**Calculated outward shift of the neighbours and defect formation energy of lithium vacancies**

Using SevenNet 0.13.0 and SevenNet-l3i5, we calculated the outward shift of the neighbours and defect formation energy of 8 lithium vacancies, and the table that follows lists them for each crystal.

| crystal | crystal structure | defect | mean outward shift of neighbours (Å) | defect formation energy (eV) |
|---|---|---|---|---|
| LiGa2Pd | Heusler | Li vacancy, cell of 31 atoms | -0.18 | 0.253 |
| Li | hcp | Li vacancy, cell of 47 atoms | 0.01 | 0.519 |
| LiAl | R-3m | Li vacancy, +2% biaxial strain in the (111) plane, cell of 31 atoms | -0.10 | 0.541 |
| Li3CoN2 | Ibam | Li vacancy (next to 1 Co, 5 Li and 4 N), cell of 23 atoms | -0.09 | 0.647 |
| Li2Si | R-3m | Li vacancy (13-fold site), cell of 23 atoms | -0.04 | 0.951 |
| Li4Fe3MoP4 | Amm2 | Li vacancy (next to 3 Fe, 4 Li, 1 Mo and 5 P), cell of 23 atoms | -0.02 | 1.315 |
| LiAuS | Fddd | Li vacancy, cell of 23 atoms | 0.12 | 2.124 |
| Li2CuS2 | P-4m2 | Li vacancy (site 1 of 2), −1.5% biaxial strain in the (001) plane, cell of 29 atoms | 0.02 | 2.897 |

As a rule, though not without exceptions, the crystals whose outward shift of the neighbours is larger are also those whose defect formation energy is higher. You can see an exception in the Li vacancy in Li and the Li vacancy in Li3CoN2: the Li vacancy in Li has the larger outward shift of the neighbours of the two, 0.01 Å compared with -0.09 Å, and still its defect formation energy (0.519 eV) is lower than that of the Li vacancy in Li3CoN2 (0.647 eV). The defect formation energy is highest for the Li vacancy in Li2CuS2, at 2.897 eV, and lowest for the Li vacancy in LiGa2Pd, at 0.253 eV.

All defects here are neutral, and their energies refer to atoms exchanged with the pure elements.